Calculated band gaps of crystals of space group Cm that contain nitrogen

VASP 6.6.1 calculations at the r2SCAN level were carried out for 7 crystals of space group Cm that contain nitrogen, and the resulting band gaps are tabulated below. Structural relaxation was carried out in advance with rev-vdW-DF2. Unlike the other values, the mean atomic mass follows from the chemical formula.

```
crystal,mean atomic mass (u),band gap (eV)
AlB4PN4,16,0.7
AlBN2,16,3.1
AlB5P2N4,17,0.7
GaB5P2N4,20,0.9
ScBN2,21,1.5
InB5P2N4,24,0.0
AlGaBN3,25,2.7
```

The mean atomic mass and the band gap do not appear to be related in any clear way here. The largest band gap in the table is found for AlBN2 (3.1 eV), the smallest for InB5P2N4 (0.0 eV). The series AlB5P2N4 0.7 eV, GaB5P2N4 0.9 eV, InB5P2N4 0.0 eV differs only in one element, taken successively further down its group. No steady trend in the band gap is seen. A mean band gap of 0.6 eV is found for the 4 crystals that contain phosphorus, compared with 2.4 eV for the remainder.